### Table of maximum shift of a host atom, maximum atomic spin moment and outward shift of the neighbours for point defects in crystals that contain tin

The maximum shift of a host atom, maximum atomic spin moment and outward shift of the neighbours in this table belong to 10 point defects in crystals that contain tin and result from calculations with PBEsol in VASP.

| crystal | crystal structure | defect | max. shift of a host atom (Å) | max. spin moment of an atom (μB) | mean outward shift of neighbours (Å) |
|---|---|---|---|---|---|
| Mg2GeSnO6 | R3 | Mg-on-Ge antisite, cell of 40 atoms | 0.15 | 0.171 | 0.13 |
| HfSnO4 | Cmmm | Sn vacancy, +3% biaxial strain in the (001) plane, cell of 23 atoms | 0.53 | 0.642 | 0.22 |
| Zn2SnO4 | spinel | Sn vacancy, cell of 27 atoms | 0.21 | 0.583 | 0.21 |
| TiPtSn | half-Heusler | Ti vacancy, cell of 23 atoms | 0.07 | 0.000 | 0.07 |
| ZnCdSnO4 | Pmma | Zn vacancy, cell of 27 atoms | 0.13 | 0.416 | 0.08 |
| Rb2SnCl6 | Fm-3m | Rb vacancy, cell of 35 atoms | 0.07 | 0.034 | 0.07 |
| Mg2SnO4 | spinel | Mg vacancy, cell of 27 atoms | 0.20 | 0.298 | 0.16 |
| Sn3N4 | Fd-3m | Sn vacancy (4-fold site), cell of 27 atoms | 0.13 | 0.519 | 0.13 |
| Ni3Sn | P6_3/mmc | Sn vacancy, cell of 23 atoms | 0.07 | 0.042 | -0.06 |
| HfSn3O8 | Cmmm | Sn vacancy (site 2 of 2), cell of 23 atoms | 0.17 | 0.599 | 0.14 |

You can see a tendency for the maximum shift of a host atom to be larger where the outward shift of the neighbours is larger. If you average the maximum shift of a host atom over the 6 crystals that contain oxygen, you get 0.23 Å. For the remaining crystals you get 0.09 Å.